Fermi velocity, lattice parameter c, density and formation energy in a set of crystals of space group P3m1 that contain sulfur

For 7 crystals of space group P3m1 that contain sulfur, the Fermi velocity, lattice parameter c, density and formation energy were obtained from PBE calculations carried out with VASP, and the results are collected in the following table.

| crystal | mean Fermi velocity (×10⁵ m/s) | c (Å) | density (g/cm³) | formation energy (eV/atom) |
|---|---|---|---|---|
| GaAuS2 | 2.196 | 6.68 | 6.2 | -0.221 |
| GaCuSeS | 2.384 | 6.40 | 4.7 | -0.403 |
| InCuSeS | 2.618 | 6.65 | 5.0 | -0.386 |
| InAgSO | 2.842 | 6.52 | 5.5 | -0.509 |
| MgCuSeS | 3.307 | 6.61 | 3.7 | -0.698 |
| ZnCuS2 | 3.681 | 6.27 | 4.2 | -0.450 |
| LiGaTeS | 4.820 | 6.74 | 4.7 | -0.573 |

A higher formation energy is usually accompanied by a lower Fermi velocity in this table. An exception is InCuSeS compared with GaCuSeS. Its formation energy is higher: -0.386 eV/atom versus -0.403 eV/atom. Its Fermi velocity is higher: 2.618 ×10⁵ m/s versus 2.384 ×10⁵ m/s. The Fermi velocity ranges from 2.196 ×10⁵ m/s for GaAuS2 to 4.820 ×10⁵ m/s for LiGaTeS.